For this sheet I ran SevenNet-0 calculations in SevenNet 0.13.0 on 11 point defects in crystals that contain tungsten. The table gives the resulting outward shift of the neighbours and maximum shift of a host atom.

| crystal | crystal structure | defect | mean outward shift of neighbours (Å) | max. shift of a host atom (Å) |
|---|---|---|---|---|
| Nb3WSi8 | Immm | Si vacancy (site 3 of 3), cell of 35 atoms | -0.02 | 0.138 |
| NbIr2WO8 | Cmmm | W-on-Ir antisite, cell of 24 atoms | 0.02 | 0.092 |
| Hf2W2C3 | R-3m | Hf vacancy, cell of 27 atoms | 0.02 | 0.177 |
| MgZnW2O8 | P2 | O vacancy (site 3 of 4), cell of 23 atoms | 0.21 | 0.215 |
| WSiC2 | P6_3mc | Si vacancy, cell of 31 atoms | 0.17 | 0.412 |
| WSi2 | I4/mmm | W vacancy, cell of 26 atoms | -0.04 | 0.060 |
| NbW3Mo3 | R3m | Nb vacancy, cell of 27 atoms | -0.10 | 0.123 |
| Li2NiW2O8 | P-1 | W vacancy, cell of 25 atoms | 0.32 | 0.624 |
| WB2 | P6_3/mmc | B vacancy (site 3 of 3), cell of 47 atoms | -0.03 | 0.037 |
| W2MoN3 | P-6m2 | N vacancy (next to 6 W), cell of 23 atoms | 0.03 | 0.078 |
| ReWO6 | P4/mmm | Re vacancy, cell of 31 atoms | 0.06 | 0.164 |

Among these crystals, the maximum shift of a host atom of the W vacancy in Li2NiW2O8 is largest, at 0.624 Å, while that of the B vacancy in WB2 is smallest, at 0.037 Å. Crystals with a larger outward shift of the neighbours mostly have a larger maximum shift of a host atom as well. I note an exception in the N vacancy in W2MoN3 and the Si vacancy in Nb3WSi8: the N vacancy in W2MoN3 has the larger outward shift of the neighbours (0.03 Å, against -0.02 Å for the Si vacancy in Nb3WSi8), while its maximum shift of a host atom of 0.078 Å is smaller than the 0.138 Å of the Si vacancy in Nb3WSi8.